Computed Young's modulus, Poisson's ratio and volume per atom for crystals that contain silver

The Young's modulus, Poisson's ratio and volume per atom of 19 crystals that contain silver were computed at the PET-OMat-S level with UPET 0.3.1. The table below gives the results. Mean atomic masses were taken from the chemical formulas, not from the calculations. Calculations of this kind left open whether all these crystals can be made. Several of them are known only as computed structures.

```
crystal                    Young's modulus (GPa)  mean atomic mass (u)  Poisson's ratio  volume per atom (Å³)
Cd2Cu3AgI8 (C2)                               19                 109.9            0.288                35.618
CaMgGaAgSe4 (I-4)                             29                  69.7            0.384                28.405
InAgSn (Cm)                                   18                 113.8            0.436                24.035
CuAgSn2 (P-3m1)                               47                 102.2            0.366                21.757
CuAgAu2Sn2 (Immm)                             63                 133.8            0.372                19.832
CuAg2Sn (P3m1)                                28                  99.5            0.439                18.587
AgHgPd2 (C2/m)                                92                 130.3            0.368                17.306
Li3MgAg4 (Im-3m)                              35                  59.6            0.372                16.864
Ag3Mo5 (C2/m)                                 91                 100.4            0.414                16.405
Ni3Ag4Mo (R3m)                                99                  87.9            0.378                14.871
Al2NiAg (P-6m2)                              105                  55.1            0.319                14.616
Cu2AgRh (P2/m)                               130                  84.5            0.352                14.008
Cu4AgPt (Cm)                                 102                  92.9            0.384                13.522
NiCu2Ag (Pmm2)                               114                  73.4            0.360                13.072
NiCu2Ag (I-4m2)                              119                  73.4            0.360                12.956
TaAgO3 (cubic perovskite)                    219                  67.4            0.320                12.774
Co2NiAg (Pmm2)                               130                  71.1            0.355                12.649
Co4Ag (C2)                                   119                  68.7            0.367                12.461
Co2Ni2Ag (R-3m)                              173                  68.6            0.323                12.317
```

The Young's modulus was highest for TaAgO3, with 219 GPa, and lowest for InAgSn, with 18 GPa. Where the Young's modulus was higher, the volume per atom was usually smaller. Against this, CuAgSn2 had a higher Young's modulus than CuAg2Sn (47 GPa and 28 GPa), while its volume per atom was larger (21.757 Å³ and 18.587 Å³).